Here we collect electron affinity and band gap of 20 films with (001) faces, each value calculated with HSE06 using VASP 6.6.1. We take structures that were relaxed beforehand with PBEsol, not with the method of these calculations.

| crystal | crystal structure | film | electron affinity (eV) | band gap (eV) |
|---|---|---|---|---|
| KCl(001) | rock salt | 9.4 Å | 1.0 | 6.190 |
| KNaCl2(001) | – | 12 Å, Na at the surface | 1.8 | 5.952 |
| LiAlO2(001) | P4_12_12 | 7.8 Å | 2.1 | 5.404 |
| HfO2(001) | P2_1/c | 10.3 Å | 2.8 | 5.321 |
| CsI(001) | rock salt | 7.6 Å | 1.2 | 4.914 |
| TiGe2O6(001) | C2/c | 5.2 Å | 4.2 | 4.575 |
| HfTiO4(001) | P2/c | 5.0 Å | 2.6 | 4.440 |
| AlN(001) | rock salt | 8.1 Å | 1.3 | 4.312 |
| SiGeN2O(001) | P2_1 | 19.2 Å | 3.1 | 4.282 |
| NbInO4(001) | P2/c | 10.3 Å | 3.6 | 4.239 |
| CaO(001) | – | 14 Å, Ca at the surface | 1.1 | 3.971 |
| LiGaO2(001) | I4_1/amd | 8.5 Å | 3.6 | 3.159 |
| CaTe(001) | rock salt | 9.4 Å | 2.5 | 2.606 |
| GeSnO4(001) | P2_1/c | 7.4 Å | 6.3 | 2.235 |
| InI(001) | Cmcm | 9.4 Å | 3.3 | 2.162 |
| CdS(001) | rock salt | 5.4 Å | 3.9 | 1.899 |
| Zr3Se2O4(001) | – | 8 Å, Se at the surface | 4.7 | 1.616 |
| TaCuS3(001) | Pnma | 5.8 Å | 4.8 | 1.296 |
| InS(001) | Pnnm | 5.9 Å | 4.6 | 1.288 |
| SiGeSn(001) | C2/m | 16.0 Å, H-capped | 3.7 | 1.224 |

For the band gap, KCl(001) leads the table with 6.190 eV, and SiGeSn(001) comes last with 1.224 eV. We see a general tendency for a larger electron affinity to go with a smaller band gap. Not every pair follows the pattern. For HfO2(001) and CaO(001), the electron affinities are 2.8 eV and 1.1 eV, so HfO2(001) has the larger electron affinity, yet the band gaps are 5.321 eV and 3.971 eV, and the band gap of HfO2(001) is the larger one. The 3 crystals that contain sulfur have a mean band gap of 1.494 eV. The others average 3.918 eV.